### Comparing crystals of space group I4/mmm by bulk modulus and elastic constant C44

Each row of the table is one of 8 crystals of space group I4/mmm, with its bulk modulus and elastic constant C44 as obtained from PBE calculations in the unnamed plane-wave code.

\begin{tabular}{lrr}
\hline
crystal & bulk modulus (GPa) & C44 (GPa) \\
\hline
Hf3CN2 & 253.18 & 160.5 \\
WSi2 & 218.36 & 199.6 \\
TaW3Si8 & 208.17 & 196.3 \\
YAlIn2N4 & 166.18 & 135.1 \\
TaAl3 & 132.12 & 103.5 \\
Sc2SeO2 & 97.15 & 2.7 \\
CuAgSn & 69.25 & 6.3 \\
Y2InSn5 & 57.31 & 29.9 \\
\hline
\end{tabular}

Across most of the table, the crystals with a higher bulk modulus are also the ones with a higher elastic constant C44. This does not hold for Sc2SeO2 and Y2InSn5. Although Sc2SeO2 has the higher bulk modulus of the two (97.15 GPa against 57.31 GPa), its elastic constant C44 is lower, at 2.7 GPa against 29.9 GPa. Looking at the elastic constant C44 column, WSi2 comes out on top with 199.6 GPa and Sc2SeO2 at the bottom with 2.7 GPa.